The shear modulus and elastic constant C11 of 17 crystals of space group P-3m1 that contain oxygen are tabulated below. I obtained them from calculations with MACE-MPA-0, carried out in MACE.

```
crystal,shear modulus (GPa),C11 (GPa)
SrAu2SnO4,17.89,67.97
Ti4In2SiO,31.46,123.63
Cu2GeSnO4,29.84,129.61
TiSiO4,27.17,141.17
YGaCu2O4,29.75,142.43
LaGa2BiO6,45.52,158.39
ScInAg2O4,34.15,164.11
AlInCu2O4,42.76,172.79
HfZnCu2O4,17.55,182.97
ZnCu2SiO4,47.90,188.63
Ca2ZnO3,39.81,190.25
LaScAl2O6,63.41,192.17
Ti4Al2CO,90.39,250.25
Ba2SrZr3O9,84.45,261.79
LuYO3,53.36,265.12
Zr2GeO6,74.49,313.81
W2MoO9,109.90,340.39
```

The shear modulus ranges from 17.55 GPa for HfZnCu2O4 to 109.90 GPa for W2MoO9. Elastic constant C11 and shear modulus broadly move together. Most crystals with a higher elastic constant C11 also have a higher shear modulus. One exception is HfZnCu2O4: its elastic constant C11 is higher than that of Ti4In2SiO (182.97 GPa against 123.63 GPa), yet its shear modulus is lower (17.55 GPa against 31.46 GPa).